## Crystals of space group R-3m: minimum direct gaps

The minimum direct gaps of 14 crystals of space group R-3m are shown below. They were computed with FLEUR at the WC level. All structures were first relaxed with PBEsol. The values were then calculated on these structures. The column for mean atomic mass is taken from the formula of each crystal. It is not a calculated result.

| crystal | minimum direct gap (eV) | mean atomic mass (u) |
|---|---|---|
| Pb4TeSe3 | 0.290 | 149.2 |
| Sc6InN7 | 1.091 | 34.5 |
| GaP | 1.137 | 50.3 |
| Sc4GaN5 | 1.282 | 32.0 |
| LiRhO2 | 1.442 | 35.5 |
| KAsS2 | 1.721 | 44.5 |
| Ca2PI | 1.764 | 59.5 |
| BaHgSe2 | 2.341 | 124.0 |
| NaTlF2 | 2.818 | 66.3 |
| CaHgO2 | 2.849 | 68.2 |
| SrHgO2 | 2.862 | 80.1 |
| Zr2Hf3O10 | 3.618 | 58.5 |
| MgO | 4.035 | 20.2 |
| Cs2BrCl | 4.622 | 95.3 |

In this table, the mean atomic mass and the minimum direct gap show no clear relation. Of the crystals in the table, Cs2BrCl has the largest minimum direct gap, at 4.622 eV. Pb4TeSe3 has the smallest, at 0.290 eV. The mean atomic mass of Ca2PI and Zr2Hf3O10 is nearly the same (59.5 u and 58.5 u). Their minimum direct gap values, 1.764 eV and 3.618 eV, are clearly apart.